This table lists the basal-plane product of resistivity and mean free path and Fermi velocity of 10 crystals that contain molybdenum. The values were calculated with PBE in VASP.

| crystal | basal-plane product of resistivity and mean free path (×10⁻¹⁶ Ω m²) | mean Fermi velocity (×10⁵ m/s) |
|---|---|---|
| TaWMo (I4mm) | 9.2 | 8.0 |
| W2Mo (P-3m1) | 7.7 | 7.6 |
| MoB2 (P6/mmm) | 5.6 | 6.4 |
| IrMo (R-3m) | 4.9 | 6.2 |
| MoP (WC type) | 12.8 | 6.0 |
| RhMo (R-3m) | 4.5 | 5.8 |
| TaNbMo (I4mm) | 5.8 | 5.0 |
| TiTaMo2 (P4/mmm) | 5.0 | 4.4 |
| TaMoC2 (P-3m1) | 8.8 | 3.8 |
| TiMoGe (R3m) | 10.1 | 3.0 |

Among these crystals, the basal-plane product of resistivity and mean free path is largest for MoP, with 12.8 ×10⁻¹⁶ Ω m². It is smallest for RhMo, with 4.5 ×10⁻¹⁶ Ω m². The Fermi velocity does not show a clear connection to the basal-plane product of resistivity and mean free path here.